Crystals that contain nickel and their calculated shear modulus and minimum optical phonon frequency

Let's start with the table. It holds the shear modulus and minimum optical phonon frequency of 7 crystals that contain nickel, all computed with MACE-MPA-0 in MACE 0.3.16.

```
crystal     structure  shear modulus (GPa)  min. optical phonon at Γ (cm⁻¹)
CoNi2AuGe4         Pm                   42                               65
CoNiB            Fmmm                  108                              124
MnCoNi9Pt        P4mm                   98                               90
Ni2AgAu          Pmm2                   44                               77
Al5Ni            C2/m                   26                               87
NiRu2SiGe2       P3m1                   10                               69
FeNi2Rh          P3m1                   74                               90
```

Of all the crystals here, CoNiB has the highest shear modulus, at 108 GPa, and NiRu2SiGe2 has the lowest, at 10 GPa. In general, a higher minimum optical phonon frequency comes with a higher shear modulus in this table, with some exceptions. Al5Ni and CoNi2AuGe4 go against the trend. Al5Ni has the higher minimum optical phonon frequency of the two (87 cm⁻¹ versus 65 cm⁻¹), but its shear modulus of 26 GPa is lower than the 42 GPa we get for CoNi2AuGe4.